Computed minimum direct gaps of crystals of space group P3m1

The table lists the minimum direct gaps of 10 crystals of space group P3m1, calculated with HSE06@PBE in GPAW. All structures were first relaxed with PBE+D3(BJ). Mean atomic mass: taken from the formula, not from the calculations.

```
crystal,minimum direct gap (eV),mean atomic mass (u)
MoSnTeO8,3.21,43
ZrHfSeS3,2.29,74
SiGePb2N4,2.19,71
Zr2SeS3,2.10,60
Zr5SeS9,2.07,55
ZrHfSe3S,1.98,90
Mo2TeS3,1.49,69
Ga8TeSe7,1.20,77
Ga7InTe8,0.92,101
GaInTe2,0.81,110
```

Of all entries, MoSnTeO8 has the largest minimum direct gap and GaInTe2 the smallest: 3.21 eV and 0.81 eV. Mean atomic mass and minimum direct gap mostly run opposite: a higher mean atomic mass usually means a smaller minimum direct gap. ZrHfSeS3 and Zr5SeS9 go against this. ZrHfSeS3 has the higher mean atomic mass (74 u against 55 u), yet its minimum direct gap is larger: 2.29 eV against 2.07 eV. Some of these crystals exist only on paper, and calculations of this kind do not show which of them can be made.